This table gives the defect formation energy and maximum shift of a host atom of 12 phosphorus interstitials. The figures were calculated, using PBEsol within the unnamed code.

```
crystal      crystal structure                                                                      defect  defect formation energy (eV)  max. shift of a host atom (Å)
GaAlP2                  P4/mmm                                            P interstitial, cell of 33 atoms                         1.231                          0.424
AlGa3SbAs2P                 Cm                                            P interstitial, cell of 33 atoms                         2.347                          0.676
GaP                       C2/m   P interstitial, −1% biaxial strain in the (11-20) plane, cell of 37 atoms                         3.486                          1.261
In4PN3                   P-43m                                            P interstitial, cell of 33 atoms                         1.498                          1.168
Ga3As2P                   Imm2                                            P interstitial, cell of 31 atoms                         2.957                          1.352
TaNbP2                    Imm2                                            P interstitial, cell of 33 atoms                         3.241                          0.287
Ga7As3P4                    R3                                            P interstitial, cell of 43 atoms                         3.252                          1.012
Ga2In6As7P                  Pm                                            P interstitial, cell of 33 atoms                         2.168                          1.316
AlP                  NiAs type                                            P interstitial, cell of 49 atoms                         2.074                          1.515
AlGa2SbP2                 Imm2  P interstitial, −2.25% biaxial strain in the (001) plane, cell of 31 atoms                         2.303                          1.024
WP2                       C2/m                                            P interstitial, cell of 37 atoms                         4.889                          0.890
In4SbAs2P                 Cmmm                                            P interstitial, cell of 33 atoms                         0.689                          0.475
```

The defect formation energy ranges from 0.689 eV for the P interstitial in In4SbAs2P up to 4.889 eV for the P interstitial in WP2. Sorting the crystals by maximum shift of a host atom does not bring any clear order to the defect formation energy. Of the crystals in the table, 3 contain indium. Their defect formation energy averages 1.452 eV, against 2.864 eV for the others.

All defects considered here are neutral. Their energies are given for atoms exchanged with the pure elements.